**Films with (110) faces that contain chlorine and their band gap and ionisation energy**

We calculated the band gap and ionisation energy of 10 films with (110) faces that contain chlorine at the PBE level with Quantum ESPRESSO. The values are listed in the table below.

\begin{tabular}{lrrrr}
\hline
crystal & crystal structure & film & band gap (eV) & ionisation energy (eV) \\
\hline
Na2ClF(110) & P4/mmm & 5.3 Å & 5.1 & 6.9 \\
K2NaCl3(110) & I4/mmm & 6.2 Å & 4.8 & 6.3 \\
NaCl(110) & rock salt & 6.0 Å & 4.0 & 6.1 \\
KCl(110) & rock salt & 9.0 Å & 4.3 & 5.8 \\
AgCl(110) & rock salt & 11.9 Å & 1.1 & 5.7 \\
Cs2LiCl3(110) & Cmcm & 12.6 Å & 4.3 & 5.6 \\
Rb2BrCl(110) & P4/mmm & 5.8 Å & 3.9 & 5.4 \\
K6BrCl5(110) & P2/m & 7.9 Å & 3.4 & 5.3 \\
CsTlICl(110) & P4mm & 7.0 Å & 3.3 & 5.0 \\
CuCl(110) & zinc blende & 3.8 Å & 1.4 & 4.8 \\
\hline
\end{tabular}

On the whole, the band gap tends to be larger where the ionisation energy is higher. AgCl(110) and K6BrCl5(110) depart from this trend: AgCl(110) has the higher ionisation energy (5.7 eV against 5.3 eV), yet its band gap is smaller (1.1 eV against 3.4 eV). The mean ionisation energy is 6.4 eV for the 3 crystals that contain sodium and 5.4 eV for those that do not. Across the table, the ionisation energy is highest for Na2ClF(110) (6.9 eV) and lowest for CuCl(110) (4.8 eV).